## Table of crystals of space group P-43m with computed band gaps

For 10 crystals of space group P-43m, we calculated band gaps with PBE as implemented in GPAW, and the results are collected below. Before these calculations, the crystal structures were relaxed with a different method, LDA. The mean atomic mass simply comes from the formula and is not an output of the calculations.

| crystal | band gap (eV) | mean atomic mass (u) |
|---|---|---|
| Zn4Se3S | 1.676 | 66 |
| Mn4N | 0.000 | 47 |
| Zn4SiIBr3 | 0.000 | 73 |
| Ca4SiIBr3 | 0.564 | 62 |
| Sr4SiIBr3 | 0.257 | 83 |
| Hf3SnO8 | 4.165 | 65 |
| Zn4SeS3 | 2.066 | 55 |
| Fe4N | 0.000 | 47 |
| SiPb4IBr3 | 0.000 | 136 |
| LiAuSb | 0.000 | 109 |

For these crystals, the mean atomic mass does not follow the band gap in any consistent way.

These calculations say nothing about whether every crystal here can actually be made. Some are known only on paper.